We calculated the volume per atom and density of 11 crystals that contain lanthanum. The method was LDA, and the program was VASP. The results are in the table. We did not calculate the mean atomic mass. We read it off the chemical formula.

```json
[
  {"crystal": "LaBi", "structure": "WC type", "volume per atom (Å³)": 19.4, "mean atomic mass (u)": 173.94, "density (g/cm³)": 14.90},
  {"crystal": "La3Pb", "structure": "Cu3Au type", "volume per atom (Å³)": 29.7, "mean atomic mass (u)": 155.98, "density (g/cm³)": 8.72},
  {"crystal": "La2InNi2", "structure": "P4/mbm", "volume per atom (Å³)": 20.8, "mean atomic mass (u)": 102.01, "density (g/cm³)": 8.13},
  {"crystal": "LaRhGe3", "structure": "I4mm", "volume per atom (Å³)": 19.0, "mean atomic mass (u)": 91.94, "density (g/cm³)": 8.04},
  {"crystal": "LaCuSn3", "structure": "I4mm", "volume per atom (Å³)": 23.7, "mean atomic mass (u)": 111.72, "density (g/cm³)": 7.82},
  {"crystal": "LaN", "structure": "P4/nmm", "volume per atom (Å³)": 16.8, "mean atomic mass (u)": 76.46, "density (g/cm³)": 7.58},
  {"crystal": "LaF3", "structure": "Pmmn", "volume per atom (Å³)": 11.8, "mean atomic mass (u)": 48.98, "density (g/cm³)": 6.92},
  {"crystal": "LaBeO3", "structure": "cubic perovskite", "volume per atom (Å³)": 9.5, "mean atomic mass (u)": 39.18, "density (g/cm³)": 6.86},
  {"crystal": "La2Bi2S4OF", "structure": "P-4m2", "volume per atom (Å³)": 20.8, "mean atomic mass (u)": 85.90, "density (g/cm³)": 6.85},
  {"crystal": "LaF3", "structure": "P6_3/mmc", "volume per atom (Å³)": 12.9, "mean atomic mass (u)": 48.98, "density (g/cm³)": 6.29},
  {"crystal": "La3Mg", "structure": "I4/mmm", "volume per atom (Å³)": 29.8, "mean atomic mass (u)": 110.26, "density (g/cm³)": 6.14}
]
```

Volume per atom and mean atomic mass tended to rise together. A larger volume per atom usually came with a higher mean atomic mass. Compare La3Mg with LaBi. The volume per atom of La3Mg was 29.8 Å³, that of LaBi was 19.4 Å³. The mean atomic mass came to 110.26 u and 173.94 u. So the mean atomic mass of La3Mg was lower, against the tendency. The volume per atom was largest for La3Mg (29.8 Å³) and smallest for LaBeO3 (9.5 Å³). Among the crystals that contain fluorine, 3 in all, the volume per atom averaged 15.2 Å³. The remaining crystals averaged 21.1 Å³.